We calculated the cohesive energies of 8 crystals that contain silicon with AFQMC, using the unnamed code, and the results are collected in the table. The structures used here were not relaxed with the same method. They had been relaxed earlier with r2SCAN+D3(BJ). The column for mean atomic mass is determined by the formula alone, not by the calculations.

\begin{tabular}{lrrr}
\hline
crystal & structure & cohesive energy (eV/atom) & mean atomic mass (u) \\
\hline
SiO2 & CdI2 type & 6.2 & 20.0 \\
SiS2 & Ibam & 4.4 & 30.7 \\
SiS2 & CdI2 type & 4.3 & 30.7 \\
SiS2 & P4\_2/nmc & 4.3 & 30.7 \\
SiSeS & P2/m & 4.0 & 46.4 \\
Si2TeS3 & Cm & 4.1 & 46.7 \\
SiSe2 & CdI2 type & 3.7 & 62.0 \\
SiTeS & Ima2 & 3.8 & 62.6 \\
\hline
\end{tabular}

No crystal in the table exceeds SiO2 in cohesive energy, which reaches 6.2 eV/atom there, and none falls below SiSe2, at 3.7 eV/atom. As a rule, though not a strict one, the crystals with a higher cohesive energy are those with a lower mean atomic mass. One exception is Si2TeS3 compared with SiSeS. Although the cohesive energy of Si2TeS3 is higher, at 4.1 eV/atom against 4.0 eV/atom, its mean atomic mass of 46.7 u is higher than the 46.4 u of SiSeS. The series SiO2 6.2 eV/atom, SiS2 (CdI2 type) 4.3 eV/atom, SiSe2 3.7 eV/atom replaces one element by the next one down its group, and the cohesive energy drops at every step.